All values below come from PBE+D3(BJ) calculations in VASP and give the elastic constant C44 and density of 7 crystals that contain caesium.

\begin{tabular}{lrrr}
\hline
crystal & structure & C44 (GPa) & density (g/cm³) \\
\hline
CsF & CsCl type & 2.04 & 5.15 \\
CsH & CsCl type & 5.45 & 4.09 \\
CsI & CsCl type & 6.78 & 4.53 \\
CsBr & CsCl type & 7.47 & 4.42 \\
CsCl & CsCl type & 7.87 & 3.96 \\
Cs2GaTlF6 & Fm-3m & 9.35 & 5.49 \\
Cs2NaGaF6 & Fm-3m & 25.29 & 4.68 \\
\hline
\end{tabular}

The elastic constant C44 and the density show no clear relation here. The elastic constant C44 follows no single direction through the series CsF 2.04 GPa, CsCl 7.87 GPa, CsBr 7.47 GPa, CsI 6.78 GPa.